Calculated layer spacing, mean nearest-neighbour distance and interlayer binding energy of sheets that contain sulfur

The table below holds the layer spacing, mean nearest-neighbour distance and interlayer binding energy of 8 sheets that contain sulfur. All values were calculated with PET-OMAD-S+D3(BJ) in UPET 0.3.1.

```
crystal                          form  layer spacing (Å)  mean nearest-neighbour distance (Å)  binding energy of the two layers (J/m²)
GaS      turned 180°, S over a hollow              7.423                                2.317                                   0.4338
MoS2            turned 180°, S over S              6.390                                2.381                                   0.5930
WS2             turned 180°, S over W              5.906                                2.390                                   0.8730
GaInS2         turned 180°, S over Ga              7.716                                2.417                                   0.4337
In2S3          turned 180°, S over In              8.624                                2.556                                   0.5172
SnS2      parallel, S over a deeper S              5.596                                2.559                                   0.4659
ZrSeS           turned 180°, S over S              5.756                                2.574                                   0.6408
Bi2S3              parallel, S over S              9.840                                2.745                                   0.3227
```

The mean nearest-neighbour distance does not follow the interlayer binding energy in any clear way here. The mean nearest-neighbour distance of Bi2S3, 2.745 Å, is the largest in the table, and that of GaS, 2.317 Å, is the smallest.